The following table contains 12 crystals of space group I-4. For each, the volume per atom and maximum zone-centre phonon frequency without LO shift were computed with PET-MAD-S 1.6 in UPET.

```
crystal     volume per atom (Å³)  max. phonon at Γ, no LO shift (cm⁻¹)
Sc2TaBiO8                  11.37                                   783
LiAlGeO4                   12.11                                   836
ScAl2InN4                  12.54                                   704
Zr5SiN8                    13.25                                   792
MgGeSn2N4                  14.20                                   682
SiPbO4                     17.93                                   913
Cu2HgSiS4                  19.32                                   458
Ga2CuAuS4                  19.87                                   356
Cu2HgSiSe4                 22.68                                   364
InPS4                      25.18                                   533
Cu2HgSiTe4                 28.19                                   315
AlGa4Bi5                   32.19                                   270
```

No crystal in the table exceeds the maximum zone-centre phonon frequency without LO shift of SiPbO4, which is 913 cm⁻¹, and none falls below that of AlGa4Bi5, which is 270 cm⁻¹. Across the table, the maximum zone-centre phonon frequency without LO shift tends to decrease as the volume per atom increases, though not in every case.

One departure from the trend concerns SiPbO4 and Sc2TaBiO8. With a volume per atom of 17.93 Å³, SiPbO4 lies above Sc2TaBiO8 at 11.37 Å³, but its maximum zone-centre phonon frequency without LO shift, 913 cm⁻¹, is higher than that of Sc2TaBiO8, 783 cm⁻¹. Another exception is found for InPS4 and Ga2CuAuS4. Although InPS4 has the larger volume per atom, at 25.18 Å³ against 19.87 Å³, its maximum zone-centre phonon frequency without LO shift of 533 cm⁻¹ is higher than the 356 cm⁻¹ obtained for Ga2CuAuS4. The 3 crystals that contain oxygen have a mean maximum zone-centre phonon frequency without LO shift of 844 cm⁻¹, compared with 497 cm⁻¹ for the remaining ones. The sequence Cu2HgSiS4 458 cm⁻¹, Cu2HgSiSe4 364 cm⁻¹, Cu2HgSiTe4 315 cm⁻¹ replaces one element by the next heavier member of its group, and the maximum zone-centre phonon frequency without LO shift decreases at every step.